Change in volume per atom and distance to the site's neighbours for a set of point defects in crystals that contain tin

For 7 point defects in crystals that contain tin, the table gives change in volume per atom and distance to the site's neighbours. The values come from revPBE+D3(BJ) calculations that I run in CP2K.

```
crystal    crystal structure                      defect  change in volume (%)  mean distance to neighbours (Å)
Sn2SeS3                 P3m1                    12.5% Al                -2.033                             2.52
SnO                   P4/nmm   F-doped, cell of 32 atoms                -1.028                             2.41
Sn2TeSeS2               P3m1                    12.5% As                -0.728                             2.70
SiSn3O8                  R-3   N-doped, cell of 24 atoms                 0.559                             2.04
CuAu2Sn3               P-31m                    12.5% Ga                 0.650                             2.78
GeSn                    P3m1                    6.25% Bi                 1.296                             2.83
Sn2TeS3                 P3m1  Bi-doped, cell of 24 atoms                 2.081                             2.96
```

I see a tendency for the distance to the site's neighbours to be larger in crystals whose change in volume per atom is larger. N-doped SiSn3O8 and Sn2SeS3 with 12.5% Al go against this: N-doped SiSn3O8 has the larger change in volume per atom (0.559 % against -2.033 %), yet its distance to the site's neighbours is smaller, 2.04 Å against 2.52 Å.